### Films that contain magnesium compared by mean nearest-neighbour distance, electron affinity and band gap

We ran HSE06 calculations in the unnamed plane-wave code for 10 films that contain magnesium, and the table gives their mean nearest-neighbour distance, electron affinity and band gap.

```
crystal	crystal structure	film	mean nearest-neighbour distance (Å)	electron affinity (eV)	band gap (eV)
La2MgHfO6(11-20)	R-3	5.7 Å	2.058	1.53	4.867
La2MgMnO6(11-20)	R-3	11.0 Å	1.978	3.75	3.231
Mg2CdSeS2(100)	Cmc2_1	18.5 Å	2.457	3.28	3.497
Mg2ZnSe2S(100)	Cmc2_1	12.3 Å	2.437	3.09	3.629
MgHgTe2(110)	I-42d	6.8 Å	2.757	3.53	2.243
Mg4VO5(001)	I4/m	8.5 Å	2.087	1.26	1.581
MgZn2P2(11-20)	P-3m1	3.9 Å	2.401	3.28	2.168
MgZn2N2(10-11)	P-3m1	10.2 Å	2.052	2.98	1.216
MgTiO3(11-20)	R3c	10.1 Å	1.868	3.48	4.553
MgSiO3(110)	Cmcm	7.7 Å	1.755	2.50	4.496
```

The electron affinities do not follow the mean nearest-neighbour distances in any recognisable pattern. Of all entries, La2MgMnO6(11-20) has the largest electron affinity (3.75 eV) and Mg4VO5(001) the smallest electron affinity (1.26 eV). The mean nearest-neighbour distance hardly differs between La2MgHfO6(11-20) and MgZn2N2(10-11), at 2.058 Å and 2.052 Å, while the electron affinity is 1.53 eV for La2MgHfO6(11-20) and 2.98 eV for MgZn2N2(10-11). Of the crystals in the table, 5 contain oxygen. Their mean electron affinity is 2.50 eV, and that of the others is 3.23 eV.